Table of maximum atomic spin moment, density of states near the Fermi level and work function for films with (10-10) faces

Calculations with PBE in Quantum ESPRESSO yield the maximum atomic spin moment, density of states near the Fermi level and work function of 11 films with (10-10) faces, which the table collects.

```
crystal	crystal structure	film	max. spin moment of an atom (μB)	DOS within 0.2 eV of the Fermi level (states/eV per atom)	work function (eV)
NiPt(10-10)	R-3m	5.5 Å	0.9	1.7	5.114
Ni3Au(10-10)	–	9 Å, Au at the surface	0.7	1.6	5.217
CoRu(10-10)	P-3m1	4.6 Å	1.9	1.4	4.822
CoRu3(10-10)	–	9 Å, Co at the surface	1.7	1.3	4.803
Co(10-10)	hcp	10.8 Å	1.8	0.9	4.718
FeSi(10-10)	NiAs type	7.2 Å	1.3	0.9	4.514
Nb3Mn3Sn2As4(10-10)	–	9 Å, Sn at the surface	3.3	0.8	4.525
ZnCo(10-10)	P6/mmm	15.5 Å	1.5	0.8	4.545
Nb3Mn3As4P2(10-10)	–	9 Å, P at the surface	3.3	0.7	4.711
FeBC(10-10)	P6_3mc	4.7 Å	2.5	0.5	4.681
MnZnTe2(10-10)	–	11 Å, Te at the surface	4.2	0.4	4.808
```

The maximum atomic spin moment ranges from 0.7 μB for Ni3Au(10-10) to 4.2 μB for MnZnTe2(10-10). The maximum atomic spin moment and the density of states near the Fermi level mostly move in opposite directions: crystals with a larger maximum atomic spin moment usually show a lower density of states near the Fermi level. The tendency does not hold for CoRu(10-10) and ZnCo(10-10). Although CoRu(10-10) has a larger maximum atomic spin moment (1.9 μB, compared with 1.5 μB), its density of states near the Fermi level is higher: 1.4 states/eV per atom against 0.8 states/eV per atom.